# Crystals of space group I-4 that contain selenium: lattice parameter a, formation energy and shear modulus

The table lists the lattice parameter a, formation energy and shear modulus of 9 crystals of space group I-4 that contain selenium, calculated with PET-OMAD-S in UPET. Not all of the crystals considered here are necessarily obtainable, as calculations of this kind cannot show this. Some exist only as computed structures.

<table>
<tr><th>crystal</th><th>a (Å)</th><th>formation energy (eV/atom)</th><th>shear modulus (GPa)</th></tr>
<tr><td>ZnGa2Se4</td><td>5.51</td><td>−0.62</td><td>26.93</td></tr>
<tr><td>LiIn2AgSe4</td><td>6.01</td><td>−0.60</td><td>14.29</td></tr>
<tr><td>ZnAl2Se4</td><td>5.52</td><td>−0.79</td><td>26.74</td></tr>
<tr><td>GeSnSe4</td><td>5.74</td><td>−0.25</td><td>9.12</td></tr>
<tr><td>HfHg2Se4</td><td>5.78</td><td>−0.51</td><td>11.04</td></tr>
<tr><td>CdCu2SiSe4</td><td>5.61</td><td>−0.35</td><td>24.13</td></tr>
<tr><td>Li2AlInSe4</td><td>5.89</td><td>−0.95</td><td>14.87</td></tr>
<tr><td>ZnIn2Se4</td><td>5.68</td><td>−0.56</td><td>17.89</td></tr>
<tr><td>HfZnCu2Se4</td><td>5.62</td><td>−0.58</td><td>16.01</td></tr>
</table>

- As a rule, though not without exception, the crystals with a higher shear modulus show a smaller lattice parameter a.
- LiIn2AgSe4 and GeSnSe4 run against this tendency. The shear modulus of LiIn2AgSe4 is higher (14.29 GPa against 9.12 GPa), yet its lattice parameter a is larger (6.01 Å against 5.74 Å).
- The 4 crystals that contain zinc have a mean shear modulus of 21.89 GPa, compared with 14.69 GPa for the rest.